For this exercise we computed the substitution energy and distance to the site's neighbours of 11 tin-doped crystals with PBE, using VASP 6.6.1, and collected the results in the following table.

```
crystal,crystal structure,defect,substitution energy (eV),mean distance to neighbours (Å)
BaAlGe,P-6m2,"Sn-doped, +2.25% biaxial strain in the (0001) plane, cell of 24 atoms",0.0,2.74
AlIn2As2P,P3m1,"Sn-doped, cell of 24 atoms",1.0,2.63
Al3GaAsP3,Pmm2,"Sn-doped, cell of 32 atoms",1.7,2.57
Nb3Ga,Pm-3n,"Sn-doped, cell of 32 atoms",0.2,2.96
InCuTe2,I-42d,"Sn-doped, cell of 32 atoms",0.8,2.97
NbAl2Ni,I-4m2,"Sn-doped, cell of 36 atoms",1.0,2.84
MgZnAl4O8,Cm,"Sn-doped, cell of 28 atoms",4.6,2.23
InAgAu3,P3m1,"Sn-doped, cell of 30 atoms",0.1,3.11
AlCu3,Cu3Au type,"Sn-doped, cell of 32 atoms",1.2,2.73
Ti,fcc,"Sn-doped, cell of 27 atoms",-1.4,2.96
TiTaAl4,Imma,"Sn-doped, cell of 24 atoms",1.2,2.88
```

The distance to the site's neighbours is largest for Sn-doped InAgAu3, at 3.11 Å, and smallest for Sn-doped MgZnAl4O8, at 2.23 Å. As a rule, though not without exceptions, the crystals whose distance to the site's neighbours is larger are those whose substitution energy is lower.

Contrary to this tendency, Sn-doped InCuTe2 has a larger distance to the site's neighbours than Sn-doped BaAlGe (2.97 Å against 2.74 Å), while its substitution energy is higher (0.8 eV against 0.0 eV). Grouping the crystals gives the following means for the distance to the site's neighbours: 2.66 Å for the 7 that contain aluminium, and 3.00 Å for the remainder. All defects here are neutral, and their energies refer to atoms exchanged with the pure elements.